Computed density of states near the Fermi level and surface energy of films with (10-10) faces

We computed density of states near the Fermi level and surface energy with PBEsol in GPAW for 10 films with (10-10) faces, and the table gives the results.

| crystal | crystal structure | film | DOS within 0.2 eV of the Fermi level (states/eV per atom) | surface energy (J/m²) |
|---|---|---|---|---|
| Mg(10-10) | hcp | 16.5 Å | 0.49 | 0.70 |
| NiPdSi(10-10) | P-62m | 5.3 Å | 0.42 | 2.06 |
| HfN(10-10) | NiAs type | 10.8 Å | 0.37 | 2.46 |
| MnCrTe2(10-10) | P-3m1 | 3.5 Å | 0.72 | 0.62 |
| Ta2V3Si(10-10) | P6_3/mmc | 12.7 Å | 1.05 | 3.09 |
| Ta2NbC3(10-10) | P-3m1 | 8.2 Å | 0.37 | 3.66 |
| SiC(10-10) | NiAs type | 12.4 Å | 0.35 | 3.29 |
| Sr(10-10) | hcp | 10.9 Å | 1.40 | 0.40 |
| NiTe2(10-10) | CdI2 type | 13.3 Å | 0.54 | 0.62 |
| Al5Mo(10-10) | P6_322 | 4.2 Å | 0.67 | 2.04 |

For most of these crystals, a higher density of states near the Fermi level goes along with a lower surface energy. The tendency does not hold for Ta2V3Si(10-10) and Mg(10-10). The density of states near the Fermi level is 1.05 states/eV per atom for Ta2V3Si(10-10) and 0.49 states/eV per atom for Mg(10-10), while the surface energy is 3.09 J/m² and 0.70 J/m² respectively, so the surface energy of Ta2V3Si(10-10) is higher. At one end of the density of states near the Fermi level range we find Sr(10-10) with 1.40 states/eV per atom, and at the other end SiC(10-10) with 0.35 states/eV per atom.